Computed formation energy, lattice parameter a, density and lattice parameter b for a set of crystals of space group P1 that contain nitrogen

The formation energy, lattice parameter a, density and lattice parameter b shown for these 12 crystals of space group P1 that contain nitrogen are calculated values, obtained with LDA in SIESTA.

| crystal | formation energy (eV/atom) | a (Å) | density (g/cm³) | b (Å) |
|---|---|---|---|---|
| Ta3Nb3P2N4 | -1.228 | 4.26 | 10.66 | 5.751 |
| Ta3Nb3P4N2 | -1.041 | 4.48 | 9.80 | 5.931 |
| Mg4Si2GeSnN8 | -1.261 | 5.14 | 4.10 | 5.467 |
| Mg4SiGe2SnN8 | -1.084 | 5.18 | 4.38 | 5.523 |
| Y2ScAl5N8 | -1.827 | 5.27 | 4.79 | 6.079 |
| YScAl2N4 | -1.934 | 5.31 | 4.82 | 6.150 |
| YSc2AlN4 | -2.171 | 5.48 | 4.82 | 6.322 |
| YSc2InN4 | -1.866 | 5.63 | 5.99 | 6.476 |
| Ga6AsP3N2 | -0.471 | 5.92 | 5.07 | 6.246 |
| ScAl6GaN8 | -1.794 | 5.93 | 3.74 | 5.930 |
| Ga6As3PN2 | -0.435 | 5.99 | 5.57 | 6.330 |
| GaIn5As4N2 | -0.221 | 6.81 | 6.13 | 6.830 |

Mg4Si2GeSnN8 has the smallest lattice parameter b in the set, 5.467 Å, while that of GaIn5As4N2 is the largest, at 6.830 Å. Sorting the table by lattice parameter a reveals a broad trend: crystals with a larger lattice parameter a mostly have a larger lattice parameter b too. One pair that goes against it is ScAl6GaN8 and YScAl2N4. Although ScAl6GaN8 has the larger lattice parameter a, 5.93 Å compared with 5.31 Å, its lattice parameter b of 5.930 Å is smaller than the 6.150 Å of YScAl2N4. Comparing Mg4Si2GeSnN8 with Ta3Nb3P2N4 gives one more exception. The larger lattice parameter a belongs to Mg4Si2GeSnN8, at 5.14 Å against 4.26 Å, but its lattice parameter b of 5.467 Å is still smaller than the 5.751 Å of Ta3Nb3P2N4. Among the 3 crystals that contain arsenic, the mean lattice parameter b is 6.469 Å, compared with 5.959 Å among the others.